Table of lattice parameter c, maximum zone-centre phonon frequency without LO shift and mean nearest-neighbour distance: crystals of space group P6/mmm

Using LAMMPS and EAM, the lattice parameter c, maximum zone-centre phonon frequency without LO shift and mean nearest-neighbour distance were calculated for 6 crystals of space group P6/mmm. The results are tabulated below.

```
crystal	c (Å)	max. phonon at Γ, no LO shift (cm⁻¹)	mean nearest-neighbour distance (Å)
Cu2W	2.613	246.96	2.5088
TaCu2	2.627	247.17	2.5125
Ta	2.726	143.79	2.7199
Ti	2.865	284.62	2.7250
Ag	2.785	166.03	2.7353
ZrTi2	2.951	273.16	2.8272
```

The mean nearest-neighbour distances range from 2.5088 Å for Cu2W to 2.8272 Å for ZrTi2. A larger mean nearest-neighbour distance usually goes with a larger lattice parameter c in this table. Ag and Ti run counter to this tendency. Ag has the larger mean nearest-neighbour distance of the two, 2.7353 Å against 2.7250 Å, but a smaller lattice parameter c, 2.785 Å against 2.865 Å.